### Table of energy above the bulk, mean nearest-neighbour distance, layer spacing and minimum direct gap: sheets that contain tin

The table gives energy above the bulk, mean nearest-neighbour distance, layer spacing and minimum direct gap for 7 sheets that contain tin, calculated with r2SCAN+D3(BJ)-ATM in the unnamed code.

| crystal | energy above the bulk (J/m²) | mean nearest-neighbour distance (Å) | layer spacing (Å) | minimum direct gap (eV) |
|---|---|---|---|---|
| ZnSn3O4 | 0.4 | 2.090 | 4.83 | 1.802 |
| Sn2O3 | 0.3 | 2.072 | 6.68 | 2.374 |
| Sn4Se7S | 0.3 | 2.674 | 6.25 | 1.109 |
| Sn4Se5S3 | 0.3 | 2.635 | 6.20 | 1.197 |
| ZrHfSn2S8 | 0.2 | 2.541 | 5.99 | 1.855 |
| Sn2SeS3 | 0.2 | 2.592 | 6.10 | 1.416 |
| SnS2 | 0.2 | 2.570 | 6.01 | 2.149 |

Mean nearest-neighbour distance ranges from 2.072 Å for Sn2O3 to 2.674 Å for Sn4Se7S. Where the minimum direct gap is larger, the mean nearest-neighbour distance is mostly smaller. The tendency fails for SnS2 and ZnSn3O4: minimum direct gap 2.149 eV against 1.802 eV, mean nearest-neighbour distance 2.570 Å against 2.090 Å. The crystal with the larger minimum direct gap, SnS2, has the larger mean nearest-neighbour distance.